### Crystals of space group I4mm that contain phosphorus: density of states near the Fermi level, density and volume per atom

The table below holds calculated values of density of states near the Fermi level, density and volume per atom for 7 crystals of space group I4mm that contain phosphorus. All of them come from r2SCAN runs in VASP 6.6.1.

```
crystal	DOS within 0.2 eV of the Fermi level (states/eV per atom)	density (g/cm³)	volume per atom (Å³)
SrPt2BiP	0.5	10.7	22.2
SrPd2BiP	0.4	8.2	21.9
SrAg2BiP	0.5	7.4	24.3
SrNi2BiP	0.8	7.3	20.3
SrPd2AsP	0.4	7.2	18.8
BaFe2AsP	0.6	6.3	18.6
AlGaInP3	0.3	4.4	19.3
```

AlGaInP3 shows the lowest density, 4.4 g/cm³, and SrPt2BiP the highest, 10.7 g/cm³. The table shows a tendency for the density to increase with the volume per atom. Compare SrAg2BiP with SrPt2BiP: SrAg2BiP has the larger volume per atom (24.3 Å³ versus 22.2 Å³) but the lower density (7.4 g/cm³ versus 10.7 g/cm³). We obtain the density as mean atomic mass over volume per atom. For a mass in u and a volume in Å³, the factor 1.6605 converts the result to g/cm³. Of the crystals, 4 contain bismuth. Their mean density is 8.4 g/cm³, compared with 6.0 g/cm³ for the rest.